# Computed maximum shift of a host atom and density of states near the Fermi level for point defects in crystals that contain cobalt

The table lists the maximum shift of a host atom and density of states near the Fermi level of 10 point defects in crystals that contain cobalt, calculated with LDA in VASP.

| crystal | crystal structure | defect | max. shift of a host atom (Å) | DOS within 0.4 eV of the Fermi level (states/eV per atom) |
|---|---|---|---|---|
| Al8Co3 | C2/m | Al vacancy (site 4 of 4), cell of 32 atoms | 1.20 | 0.39 |
| CoNi3Si8 | Pmmm | Si vacancy (next to 1 Co and 3 Ni), cell of 23 atoms | 0.06 | 0.26 |
| CoNiCu | P3m1 | Co-on-Cu antisite, cell of 27 atoms | 0.03 | 1.14 |
| CoIrRu | P3m1 | Ru vacancy, cell of 26 atoms | 0.07 | 1.32 |
| TaCo3CuW | R3m | Cu-on-W antisite, cell of 24 atoms | 0.16 | 1.22 |
| TiTaCo6 | P4/mmm | Ta-on-Ti antisite, cell of 32 atoms | 0.02 | 1.13 |
| Co3NiSi8 | Cmmm | H interstitial, cell of 25 atoms | 0.15 | 0.21 |
| Al2CoCu | P4/mmm | Cu-on-Al antisite, cell of 32 atoms | 0.06 | 0.45 |
| Co2NiSi6 | P-3m1 | Ni vacancy, cell of 35 atoms | 0.09 | 0.25 |
| CoNiSi4 | R-3m | Co-on-Ni antisite, cell of 24 atoms | 0.03 | 0.22 |

Values of maximum shift of a host atom range from 0.02 Å for the Ta-on-Ti antisite in TiTaCo6 to 1.20 Å for the Al vacancy in Al8Co3. Within these crystals, the maximum shift of a host atom gives little guide to the density of states near the Fermi level.